Table of density of states near the Fermi level, volume per atom and Fermi velocity for crystals of space group R-3m that contain platinum

Below are the density of states near the Fermi level, volume per atom and Fermi velocity for 8 crystals of space group R-3m that contain platinum. All values were calculated with LDA using SIESTA.

| crystal | DOS within 0.2 eV of the Fermi level (states/eV per atom) | volume per atom (Å³) | mean Fermi velocity (×10⁵ m/s) |
|---|---|---|---|
| Cu3Pt | 0.32 | 12.1 | 9.05 |
| NiPt | 1.53 | 12.7 | 3.33 |
| PtIr | 1.28 | 14.2 | 5.07 |
| PtTe | 0.49 | 22.3 | 7.86 |
| TiPt | 1.31 | 15.0 | 3.65 |
| CoPtO2 | 0.18 | 9.8 | 6.11 |
| AuPt | 0.57 | 15.7 | 6.58 |
| PtRu | 1.36 | 13.9 | 4.50 |

PtTe has the largest volume per atom in the table, 22.3 Å³, and CoPtO2 the smallest, 9.8 Å³. Comparing the density of states near the Fermi level with the volume per atom does not reveal any clear pattern here.

LDA usually gives volumes slightly smaller than measured, and so densities slightly too high.